Listed: electron affinity, surface energy, ionisation energy and band gap of 10 films with (110) faces, computed with PBE in VASP 6.6.1.

\begin{tabular}{lrrrrrr}
\hline
crystal & crystal structure & film & electron affinity (eV) & surface energy (J/m²) & ionisation energy (eV) & band gap (eV) \\
\hline
In2Ge2O7(110) & C2/m & 5.3 Å & 5.840 & 0.801 & 7.40 & 1.6 \\
NbNO(110) & I4\_1md & 8.4 Å & 4.530 & 1.193 & 6.28 & 1.7 \\
LiBiI4(110) & Imma & 12.5 Å & 4.293 & 0.086 & 6.23 & 1.9 \\
NaBr(110) & rock salt & 8.5 Å & 2.427 & 0.251 & 6.08 & 3.6 \\
GaN(110) & zinc blende & 9.6 Å & 4.306 & 1.704 & 5.76 & 1.5 \\
CdSe(110) & zinc blende & 8.7 Å & 4.367 & 0.260 & 5.72 & 1.4 \\
In2AsP(110) & I-42d & 4.3 Å & 3.569 & 0.405 & 5.25 & 1.7 \\
GaAs(110) & zinc blende & 6.1 Å & 4.653 & 0.602 & 5.01 & 0.4 \\
InSb(110) & zinc blende & 4.7 Å & 3.774 & 0.292 & 4.80 & 1.0 \\
PbSe(110) & rock salt & 15.4 Å & 4.231 & 0.373 & 4.50 & 0.3 \\
\hline
\end{tabular}

Where the band gap is larger, the ionisation energy is usually higher as well. Compare NaBr(110) (band gap 3.6 eV, ionisation energy 6.08 eV) with In2Ge2O7(110) (band gap 1.6 eV, ionisation energy 7.40 eV). NaBr(110) has the larger band gap, yet the lower ionisation energy. Another exception is given by In2AsP(110) and GaN(110). The band gap of In2AsP(110) is larger, at 1.7 eV against 1.5 eV, but its ionisation energy of 5.25 eV is lower than that of GaN(110), which is 5.76 eV. The ionisation energy ranges from 4.50 eV for PbSe(110) to 7.40 eV for In2Ge2O7(110).